The table lists the effective electron masses of 12 crystals of space group P1, calculated with PBEsol in GPAW. The calculations used structures relaxed at the PBE level. Mean atomic mass is determined by the formula and was not computed.

<table>
<tr><th>crystal</th><th>mean atomic mass (u)</th><th>electron mass (mₑ)</th></tr>
<tr><td>TiSi2GeN4O2</td><td>26</td><td>1.93</td></tr>
<tr><td>LaYTa2O8</td><td>60</td><td>1.22</td></tr>
<tr><td>Zn4TeSeS2</td><td>67</td><td>0.11</td></tr>
<tr><td>Al2In2SbAs2P</td><td>73</td><td>0.04</td></tr>
<tr><td>ZrSi2SnO8</td><td>33</td><td>1.42</td></tr>
<tr><td>LiAuS2</td><td>67</td><td>0.67</td></tr>
<tr><td>ScAl2Ga2N5</td><td>31</td><td>0.40</td></tr>
<tr><td>Li3TaTe4O12</td><td>45</td><td>1.50</td></tr>
<tr><td>HfSiGe2N4O2</td><td>44</td><td>0.44</td></tr>
<tr><td>Mg2ZnCdTe4</td><td>92</td><td>0.11</td></tr>
<tr><td>ScAl5WO12</td><td>29</td><td>3.06</td></tr>
<tr><td>CaZnCd2O4</td><td>49</td><td>0.16</td></tr>
</table>

The largest effective electron mass is found for ScAl5WO12, the smallest effective electron mass for Al2In2SbAs2P. Crystals with a larger effective electron mass tend to have a lower mean atomic mass.

Compared with ScAl2Ga2N5, LaYTa2O8 has a larger effective electron mass (1.22 mₑ against 0.40 mₑ), while its mean atomic mass is higher (60 u against 31 u). For the subset of 7 crystals that contain oxygen, the mean effective electron mass is 1.39 mₑ. For the remaining crystals it is 0.27 mₑ.